Below you find the minimum optical phonon frequency and lattice parameter a of 9 crystals of space group P6_222. None of these values were measured. They were calculated with PBE in CP2K 2026.2.

```json
[
  {"crystal": "MoC2", "min. optical phonon at Γ (cm⁻¹)": -457, "a (Å)": 4.09},
  {"crystal": "CO2", "min. optical phonon at Γ (cm⁻¹)": -234, "a (Å)": 4.30},
  {"crystal": "MoSn2", "min. optical phonon at Γ (cm⁻¹)": 74, "a (Å)": 5.30},
  {"crystal": "WSi2", "min. optical phonon at Γ (cm⁻¹)": 150, "a (Å)": 4.62},
  {"crystal": "TaAs2", "min. optical phonon at Γ (cm⁻¹)": 60, "a (Å)": 4.93},
  {"crystal": "SiO2", "min. optical phonon at Γ (cm⁻¹)": -57, "a (Å)": 5.10},
  {"crystal": "TaGe2", "min. optical phonon at Γ (cm⁻¹)": 73, "a (Å)": 5.02},
  {"crystal": "MoSi2", "min. optical phonon at Γ (cm⁻¹)": 195, "a (Å)": 4.61},
  {"crystal": "GeO2", "min. optical phonon at Γ (cm⁻¹)": -115, "a (Å)": 5.42}
]
```

The minimum optical phonon frequency is highest for MoSi2. Its value is 195 cm⁻¹. The minimum optical phonon frequency is lowest for MoC2. Its value is -457 cm⁻¹. Next, compare the lattice parameter a with the minimum optical phonon frequency. In this table, the two show no clear relation. The table contains 3 crystals that contain silicon. For these, the mean minimum optical phonon frequency comes to 96 cm⁻¹. For all others it comes to -100 cm⁻¹. A phonon frequency can come out imaginary. In this table such a frequency is shown with a minus sign. So a negative entry means that this form of the structure is not stable.